**Computed net spin moment per atom and density of states near the Fermi level of crystals of space group Pm**

The table lists 11 crystals of space group Pm. For each one it gives the net spin moment per atom and density of states near the Fermi level. All values were calculated with PBEsol in Quantum ESPRESSO.

| crystal | net moment per atom (μB) | DOS within 0.2 eV of the Fermi level (states/eV per atom) |
|---|---|---|
| Al5CoCuIrRu2 | 0.02 | 0.33 |
| CoPtRu2Si4 | 0.02 | 0.30 |
| V2CoPtSi4 | 0.03 | 0.50 |
| CoRu3Si3Ge | 0.05 | 0.58 |
| Co3IrSi4 | 0.05 | 0.43 |
| CoRu3Si2Ge2 | 0.07 | 0.67 |
| TiAl3N4 | 0.12 | 0.33 |
| Fe3NiB4 | 0.29 | 0.59 |
| CoAgPdSn | 0.35 | 0.89 |
| Co2Pd5Pt | 0.73 | 1.05 |
| MnFe3NiPd | 1.59 | 1.24 |

There is a clear trend. A higher density of states near the Fermi level tends to come with a larger net spin moment per atom. A few crystals may break it. V2CoPtSi4 and TiAl3N4 go against the trend. The density of states near the Fermi level is 0.50 states/eV per atom for V2CoPtSi4 and 0.33 states/eV per atom for TiAl3N4. But the net spin moment per atom is 0.03 μB for V2CoPtSi4 and 0.12 μB for TiAl3N4, so it is smaller for V2CoPtSi4. Group the crystals by whether they contain palladium. The 3 that do have a mean density of states near the Fermi level of 1.06 states/eV per atom. The others have 0.47 states/eV per atom.